Table of shear modulus and bulk modulus for crystals that contain niobium

The table lists 10 crystals that contain niobium together with their shear modulus and bulk modulus, as calculated with MACE-MPA-0 in MACE 0.3.16.

```
crystal,shear modulus (GPa),bulk modulus (GPa)
TiNbS4 (P-4m2),10.9,105.2
Ta3Nb3Si4 (Amm2),127.5,232.7
SrCaNb2O6 (Pmm2),60.2,158.8
La2TaNbO8 (C2),44.4,111.9
Sr4TaNbAl2O12 (I4/mmm),99.1,159.6
Nb3Ir4WSi4 (Pm),113.9,271.1
Nb6GaIn (Pm-3),58.7,115.8
NbW (CsCl type),84.0,271.1
RbNbO3 (cubic perovskite),106.3,161.5
KNb2BiO6 (Pmm2),53.7,114.5
```

As a rough rule here, the higher the shear modulus, the higher the bulk modulus. Compare RbNbO3 with NbW. The shear modulus is higher for RbNbO3 (106.3 GPa against 84.0 GPa), but the bulk modulus of RbNbO3 is lower (161.5 GPa against 271.1 GPa).